Below are the effective electron mass and band gap of 12 crystals of space group R3m, as calculated using optB88-vdW in CP2K 2026.2. Structural relaxation was carried out separately, with r2SCAN, prior to these calculations. Mean atomic mass is included for reference. It is set by the formula and is not a calculated quantity.

| crystal | mean atomic mass (u) | electron mass (mₑ) | band gap (eV) |
|---|---|---|---|
| AlGa4As5 | 68.0 | 0.03 | 0.543 |
| NbInCS | 62.9 | 0.92 | 0.636 |
| ZnCd4Te5 | 115.3 | 0.06 | 0.644 |
| Ga3In2P5 | 59.4 | 0.08 | 0.699 |
| Zn3CdTeSe3 | 84.1 | 0.07 | 0.728 |
| Zn3CdTe3Se | 96.3 | 0.07 | 0.755 |
| MgZn4Hg3S8 | 71.5 | 0.10 | 0.763 |
| Al3In2P5 | 46.5 | 0.36 | 1.249 |
| AlGa4P5 | 46.1 | 0.33 | 1.657 |
| Mg3Zn4HgS8 | 49.5 | 0.17 | 1.742 |
| AlGa4N5 | 37.6 | 0.19 | 2.054 |
| NaCNO | 16.3 | 0.64 | 4.441 |

Broadly, mean atomic mass and band gap move in opposite directions: where the mean atomic mass is higher, the band gap is usually smaller. Compare Zn3CdTe3Se with NbInCS: mean atomic mass 96.3 u against 62.9 u, band gap 0.755 eV against 0.636 eV. Here the higher mean atomic mass comes with a larger band gap, contrary to the tendency. The band gap ranges from 0.543 eV for AlGa4As5 to 4.441 eV for NaCNO. Calculations of this kind do not show whether all of these crystals can be made, and some exist only on paper.